# Crystals of two elements compared by band gap and mean nearest-neighbour distance

Below are band gap and mean nearest-neighbour distance of 12 crystals of two elements, calculated with r2SCAN+rVV10+SOC using the unnamed plane-wave code. Only the mean atomic mass is not a calculated value. It follows from the formula.

```
crystal    structure  band gap (eV)  mean atomic mass (u)  mean nearest-neighbour distance (Å)
GeC             Iba2            0.3                  42.3                               1.7610
Si3Ge           P3m1            0.5                  39.2                               2.3661
SiGe            Iba2            0.0                  50.4                               2.3678
PtSi            Pnma            0.0                 111.6                               2.4121
PtSe2      CdI2 type            0.0                 117.7                               2.5142
MoSe2            R3m            1.0                  84.6                               2.5279
HfS2       CdI2 type            1.3                  80.9                               2.5407
ZrS2       CdI2 type            1.2                  51.8                               2.5655
MoTe2            R3m            0.9                 117.0                               2.7214
PbSe     zinc blende            0.5                 143.1                               2.9446
SrCl2       fluorite            5.9                  52.8                               3.0098
PbSe       rock salt            0.0                 143.1                               3.0625
```

A higher mean atomic mass usually goes with a larger mean nearest-neighbour distance. Compare PtSe2 and SrCl2: the mean atomic mass of PtSe2 is higher (117.7 u against 52.8 u), while its mean nearest-neighbour distance is smaller (2.5142 Å against 3.0098 Å).